### Computed densities for a set of crystals of two elements

I calculated the densities of 6 crystals of two elements with optB88-vdW, using SIESTA, and the values are collected below. The mean atomic mass is taken from the formula and is not an output of the calculations.

| crystal | mean atomic mass (u) | density (g/cm³) |
|---|---|---|
| Na2B (P4/mmm) | 19 | 1.4 |
| KBr (rock salt) | 60 | 2.7 |
| AlN (rock salt) | 20 | 3.8 |
| ZrB (Pmmm) | 51 | 6.1 |
| PtSb (NiAs type) | 158 | 11.8 |
| TaTe (CsCl type) | 154 | 12.3 |

The highest density I found is that of TaTe (12.3 g/cm³). The lowest density is that of Na2B (1.4 g/cm³). The density and the mean atomic mass tend to go together: a higher density mostly comes with a higher mean atomic mass. This does not hold for AlN and KBr. With 3.8 g/cm³ against 2.7 g/cm³, AlN has the higher density, yet its mean atomic mass is lower: 20 u against 60 u. The lower density of KBr comes from the room its atoms occupy. Its volume per atom is 35.94 Å³, compared with 9.00 Å³ for AlN, and this outweighs its heavier atoms.